Band gaps of crystals that contain oxygen

We used VASP with LAK to calculate the band gaps of 19 crystals that contain oxygen. The table shows what came out. The structures we used were relaxed beforehand with a different method, PBE+D3(BJ). Only the mean atomic mass is not a calculated result here. It follows from the formula alone.

| crystal | structure | band gap (eV) | mean atomic mass (u) |
|---|---|---|---|
| CdSnO2 | I4mm | 1.10 | 65.8 |
| MgCuO2 | P4mm | 0.00 | 30.0 |
| MgSnO2 | I4mm | 2.47 | 43.8 |
| SnPb3O4 | Pm | 1.98 | 100.5 |
| SnO | Pmn2_1 | 1.72 | 67.4 |
| MgPbO2 | P4mm | 1.99 | 65.9 |
| Sn3PbO4 | Amm2 | 0.50 | 78.4 |
| GePbCO | P3m1 | 0.00 | 77.0 |
| Ta2O5 | Cmcm | 3.79 | 63.1 |
| ZrV2H2O6 | P-3m1 | 3.06 | 26.5 |
| MgGeO2 | P4mm | 1.88 | 32.2 |
| GeSnCO | P3m1 | 0.00 | 54.8 |
| Al2SiPbO6 | P-3m1 | 0.19 | 38.5 |
| AgSbH4O4 | P2/m | 1.09 | 29.8 |
| TiAl2PbO6 | P-3m1 | 0.00 | 40.5 |
| KYTiTaO6 | P4mm | 0.00 | 45.3 |
| Al2SnPbO6 | P-3m1 | 0.00 | 47.6 |
| NbAsO4 | Pmn2_1 | 2.94 | 38.6 |
| CuSnO2 | I4mm | 0.00 | 53.6 |

Al2SiPbO6 (38.5 u) and NbAsO4 (38.6 u) hardly differ in mean atomic mass. Their band gaps, however, are 0.19 eV and 2.94 eV. In this table we could not see any clear relation between the mean atomic mass and the band gap. For the 3 crystals in the table that contain aluminium, the mean band gap comes to 0.06 eV. For all the others it is 1.41 eV.